Calculated distance to the site's neighbours and substitution energy of point defects in crystals that contain selenium

The following distance to the site's neighbours and substitution energy of 13 point defects in crystals that contain selenium come from calculations I ran in VASP 6.6.1 with rev-vdW-DF2.

| crystal | crystal structure | defect | mean distance to neighbours (Å) | substitution energy (eV) |
|---|---|---|---|---|
| Sb2Te2Se | P-1 | As-doped, cell of 30 atoms | 2.96 | 1.00 |
| GeBi4Se7 | P-3m1 | Sn-doped, cell of 36 atoms | 2.93 | 0.24 |
| NbMoSe2S2 | P3m1 | I-doped, cell of 24 atoms | 2.82 | -0.05 |
| TaWSe3S | P3m1 | Te-doped, cell of 24 atoms | 2.79 | 1.51 |
| MoSeS | P-6m2 | Sb-doped, +2% biaxial strain in the (0001) plane, cell of 24 atoms | 2.78 | 1.94 |
| InSe | P6_3/mmc | Lu-doped, cell of 32 atoms | 2.77 | -1.40 |
| PtMoTeSe3 | P3m1 | I-doped, cell of 24 atoms | 2.76 | 0.35 |
| GeSnSe4 | P-3m1 | Ga-doped, cell of 24 atoms | 2.63 | 0.27 |
| MgIn2Se4 | R-3m | Fe-doped, cell of 28 atoms | 2.62 | 2.90 |
| WMo3Te4Se4 | P3m1 | Br-doped, cell of 48 atoms | 2.62 | 0.21 |
| HgSe | P3_221 | Ge-doped, cell of 24 atoms | 2.58 | 1.47 |
| Pt5Se7S3 | P3m1 | As-doped, cell of 45 atoms | 2.50 | 0.14 |
| Ga2TeSe | R3m | P-doped, −1.2% biaxial strain in the (0001) plane, cell of 28 atoms | 2.38 | 1.16 |

In this set, knowing the substitution energy of a crystal tells little about its distance to the site's neighbours.

The energies below are for neutral defects, taking the pure elements as the source and sink of the exchanged atoms.